### Table of Fermi velocity and net spin moment per atom for crystals that contain platinum

For this report I calculated the Fermi velocity and net spin moment per atom of 14 crystals that contain platinum with LDA, using SIESTA, and the results are collected in the table. The atomic positions and cell shapes come from a relaxation that I had done before with PBE. The mean atomic mass follows from the formula of each crystal and was not obtained from the calculations.

| crystal | mean atomic mass (u) | mean Fermi velocity (×10⁵ m/s) | net moment per atom (μB) |
|---|---|---|---|
| CoPdPtRu (Pmmm) | 115.38 | 2.870 | 0.6 |
| Fe2PdPt (Pmmm) | 103.30 | 4.155 | 1.6 |
| CoNiPt2 (Pmmm) | 126.95 | 2.962 | 0.8 |
| MnCoPdPt (Pmmm) | 103.84 | 2.619 | 1.4 |
| CoCuPt2 (Pmmm) | 128.16 | 3.185 | 0.6 |
| CoAgPdPt (Pmmm) | 117.08 | 2.286 | 0.6 |
| CoNiPt (Imm2) | 104.24 | 3.036 | 0.9 |
| FeNiPt2 (P4/mmm) | 126.17 | 3.231 | 1.0 |
| FeCo2Pt (Heusler) | 92.20 | 2.103 | 1.6 |
| MnNiPdPt (Pmmm) | 103.78 | 3.033 | 1.1 |
| FeHgPt2 (P4/mmm) | 161.65 | 4.520 | 0.9 |
| TiAl2Pt (Heusler) | 74.23 | 2.445 | 0.5 |
| NiCu2Pt (Cmmm) | 95.22 | 2.665 | 0.1 |
| Fe2CoPt (Immm) | 91.43 | 2.609 | 1.9 |

At the top of the range for net spin moment per atom is Fe2CoPt with 1.9 μB, and at the bottom is NiCu2Pt with 0.1 μB. As far as this table shows, the mean atomic mass does not follow the net spin moment per atom in any obvious way. The 5 crystals that contain iron have a mean net spin moment per atom of 1.4 μB, while the others have a mean of 0.7 μB.